## Table of Young's modulus, density and minimum optical phonon frequency for crystals of four elements

These are my SevenNet-0 results from SevenNet for 12 crystals of four elements, listing the Young's modulus, density and minimum optical phonon frequency of each.

| crystal | structure | Young's modulus (GPa) | density (g/cm³) | min. optical phonon at Γ (cm⁻¹) |
|---|---|---|---|---|
| Zr2TiSiO8 | I-4 | 132.70 | 5.05 | 127 |
| CoNiSiGe | P2_1/m | 90.84 | 7.20 | 98 |
| LiMn2InO4 | Pmm2 | 136.21 | 5.44 | 73 |
| Zr2Hf2NbN5 | R3m | 243.44 | 9.87 | 73 |
| GdY3Ti4O12 | Pm | 154.94 | 5.68 | 72 |
| Sr2LiRuO6 | I4/m | 86.21 | 5.14 | 65 |
| Si4Ge2SnC3 | R3m | 114.16 | 4.44 | 50 |
| NiCuPdSb | Pmmm | 51.79 | 9.77 | 42 |
| K4AuPd3Pb4 | C222 | 28.53 | 7.63 | 20 |
| Cd3Hg3Se2S4 | Cm | 35.30 | 6.08 | 19 |
| Ba2Zr3PbO9 | P4/mmm | 202.31 | 6.54 | −103 |
| Na2YTe2F | Cmmm | 40.63 | 3.86 | −110 |

Zr2Hf2NbN5 has the highest density in the table at 9.87 g/cm³, and Na2YTe2F has the lowest density at 3.86 g/cm³. In this set, the Young's modulus and the density don't seem to be connected in any obvious way.

In the table I list imaginary frequencies as negative numbers, so any negative entry means the structure is not stable in this form.